## Exercise: bulk modulus and longitudinal speed of sound for a set of crystals of space group Pm

The values in the table were not taken from experiment but calculated with MACE-MPA-0 in MACE: they gave the bulk modulus and longitudinal speed of sound of 19 crystals of space group Pm.

| crystal | bulk modulus (GPa) | longitudinal speed of sound (km/s) |
|---|---|---|
| HfTiMo2N2 | 230.33 | 5.95 |
| Fe2Ni5Pd4Pt | 187.02 | 5.15 |
| Y3Sc4InN8 | 176.97 | 8.01 |
| YSc4InN6 | 176.76 | 8.13 |
| HfTi2TaO8 | 173.28 | 6.34 |
| Co2NiPdSi3Ge | 167.21 | 6.09 |
| Pd3PtSi4 | 153.83 | 5.20 |
| YAl2GaN4 | 150.22 | 7.15 |
| ZrTi3Si2Ge2 | 150.08 | 6.85 |
| Ti7IrSi8 | 145.55 | 6.72 |
| La3Lu4YO12 | 143.59 | 5.39 |
| Si4GePbN8 | 141.47 | 6.82 |
| CoNi2PdGe4 | 125.61 | 4.85 |
| NiAu2PdSi4 | 120.17 | 4.22 |
| La2LuYO6 | 85.71 | 4.30 |
| Si4Sn3C | 72.86 | 4.91 |
| Zr3HfS8 | 71.96 | 4.98 |
| NiAg11Sn3Sb | 67.97 | 3.11 |
| Na10In2Se7S | 21.31 | 3.23 |

When the crystals were compared by bulk modulus and by longitudinal speed of sound, a higher bulk modulus was mostly matched by a higher longitudinal speed of sound. For Fe2Ni5Pd4Pt compared with ZrTi3Si2Ge2, the tendency was reversed. The bulk modulus was 187.02 GPa against 150.08 GPa, while the longitudinal speed of sound was 5.15 km/s against 6.85 km/s, so Fe2Ni5Pd4Pt had the higher bulk modulus and still the lower longitudinal speed of sound.

Of all entries, HfTiMo2N2 had the highest bulk modulus (230.33 GPa) and Na10In2Se7S the lowest bulk modulus (21.31 GPa). For the 5 entries that contain nitrogen, the mean bulk modulus came to 175.15 GPa, whereas the other entries gave 120.44 GPa.